Calculated Fermi velocity and density of states near the Fermi level for crystals that contain carbon

VASP was used with MS2 to calculate Fermi velocity and density of states near the Fermi level. The calculations cover 11 crystals that contain carbon. The table below gives the results. The calculations start from structures that had already been relaxed with PBE. The column for mean atomic mass does not come from the calculations. It is derived from the formula of each crystal. Whether each crystal can be made is not determined by calculations of this kind. Some are known only on paper.

| crystal | mean atomic mass (u) | mean Fermi velocity (×10⁵ m/s) | DOS within 0.2 eV of the Fermi level (states/eV per atom) |
|---|---|---|---|
| TiMoC (P3m1) | 52 | 1.99 | 0.49 |
| TiSiSnC (P3m1) | 52 | 2.28 | 0.61 |
| HfSiSnC (P3m1) | 84 | 2.86 | 0.56 |
| TaNbC2 (Imm2) | 74 | 3.17 | 0.83 |
| TaVSiC (R3m) | 68 | 3.52 | 0.88 |
| RuWCN (Pmm2) | 78 | 3.81 | 0.55 |
| ZrAlSiC (R3m) | 40 | 4.81 | 0.40 |
| TaVC2 (R-3m) | 64 | 5.04 | 0.40 |
| NbMoCN (R3m) | 54 | 5.30 | 0.38 |
| TaAlSiC (R3m) | 62 | 6.46 | 0.26 |
| SnGeSiC (Pmm2) | 58 | 7.69 | 0.33 |

As a rule, the Fermi velocity is lower in crystals whose density of states near the Fermi level is higher. Compare TaVSiC with TiMoC. The density of states near the Fermi level is 0.88 states/eV per atom for TaVSiC and 0.49 states/eV per atom for TiMoC, so it is higher for TaVSiC. The Fermi velocity is 3.52 ×10⁵ m/s for TaVSiC and 1.99 ×10⁵ m/s for TiMoC, which is higher for TaVSiC. The highest Fermi velocity in the table is that of SnGeSiC, 7.69 ×10⁵ m/s. The lowest is that of TiMoC, 1.99 ×10⁵ m/s.